**Minimum optical phonon frequency and density for crystals of four elements**

For 7 crystals of four elements I ran SevenNet-l3i5 calculations in SevenNet. The table shows the resulting minimum optical phonon frequency and density.

```
crystal     structure  min. optical phonon at Γ (cm⁻¹)  density (g/cm³)
CaTi2GeO6       Fm-3m                             −240             4.31
ReMoTeO9         Amm2                             −235             4.86
Li2TaNbO6       Fm-3m                             −231             5.08
La2CuSnO6         R-3                              −43             6.92
RbSrFe4As4       C2/m                               63             5.95
Sc2RuBiO6          R3                               96             6.42
CdGeH2O4           Pm                              101             5.55
```

The minimum optical phonon frequency ranges from −240 cm⁻¹ for CaTi2GeO6 up to 101 cm⁻¹ for CdGeH2O4. I see a tendency for a higher density to come with a higher minimum optical phonon frequency, with a few entries that don't follow it. One case that doesn't fit is La2CuSnO6 compared with CdGeH2O4. The density of La2CuSnO6 is 6.92 g/cm³ and that of CdGeH2O4 is 5.55 g/cm³, but the minimum optical phonon frequency of La2CuSnO6 (−43 cm⁻¹) is lower than the 101 cm⁻¹ of CdGeH2O4. I should point out the negative entries in the table. They are imaginary phonon frequencies, and they show that the structure is not stable in this form.